For 8 point defects in crystals that contain boron, the table gives the density of states near the Fermi level and substitution energy as calculated with HSE06 in the unnamed plane-wave code.

| crystal | crystal structure | defect | DOS within 0.4 eV of the Fermi level (states/eV per atom) | substitution energy (eV) |
|---|---|---|---|---|
| VB2 | P6/mmm | Mo-doped, cell of 24 atoms | 0.270 | 1.633 |
| MnB2 | P6/mmm | Cd-doped, cell of 24 atoms | 0.163 | 3.896 |
| WB2 | P6_3/mmc | Mn-doped, cell of 48 atoms | 0.219 | 2.371 |
| B13C2 | R-3m | O-doped, cell of 60 atoms | 0.110 | -0.489 |
| HfB2 | P6/mmm | Ta-doped, cell of 24 atoms | 0.120 | 0.975 |
| W2B | I4/mcm | Al-doped, cell of 24 atoms | 0.409 | 2.238 |
| ZrB2 | P6/mmm | Ga-doped, cell of 24 atoms | 0.094 | 2.924 |
| YB4 | P4/mbm | La-doped, cell of 40 atoms | 0.097 | 0.314 |

The substitution energy ranges from -0.489 eV for O-doped B13C2 to 3.896 eV for Cd-doped MnB2. The substitution energy does not follow the density of states near the Fermi level in any clear way across these crystals.

The defect energies assume neutral defects and atoms exchanged with the pure elements.